All 8 point defects in crystals that contain iron in the table were run with r2SCAN in VASP, and the columns give density of states near the Fermi level and maximum atomic spin moment. The crystal structures had been relaxed with PBE before these calculations.

```
crystal	crystal structure	defect	DOS within 0.4 eV of the Fermi level (states/eV per atom)	max. spin moment of an atom (μB)
FeAgAs	P4/nmm	Ag-on-As antisite, cell of 24 atoms	0.6	2.73
Fe3Co2Ni	Cmmm	Fe-on-Co antisite, cell of 24 atoms	0.7	3.04
Lu2Al3Fe	R-3m	Lu vacancy, cell of 23 atoms	0.6	2.71
Fe6NiPt	Fm-3m	Fe-on-Pt antisite, cell of 32 atoms	0.9	2.96
FeSi2	P4/mmm	B interstitial, cell of 25 atoms	0.3	1.00
HfFe2	cubic Laves	Zn-doped, cell of 24 atoms	0.6	2.32
Al2Fe3Mo3C2	P-4m2	16.7% Cr	0.7	2.35
Fe2Co21B6	Fm-3m	B interstitial, cell of 30 atoms	0.8	3.15
```

For the B interstitial in FeSi2 the density of states near the Fermi level is 0.3 states/eV per atom, the lowest in the set, whereas the Fe-on-Pt antisite in Fe6NiPt reaches 0.9 states/eV per atom, the highest. There is a tendency for density of states near the Fermi level and maximum atomic spin moment to rise together: where the density of states near the Fermi level is higher, the maximum atomic spin moment is usually larger too. An exception shows up with Al2Fe3Mo3C2 with 16.7% Cr, whose density of states near the Fermi level of 0.7 states/eV per atom is higher than that of the Ag-on-As antisite in FeAgAs (0.6 states/eV per atom). Its maximum atomic spin moment, 2.35 μB, is nonetheless smaller than the 2.73 μB of the Ag-on-As antisite in FeAgAs.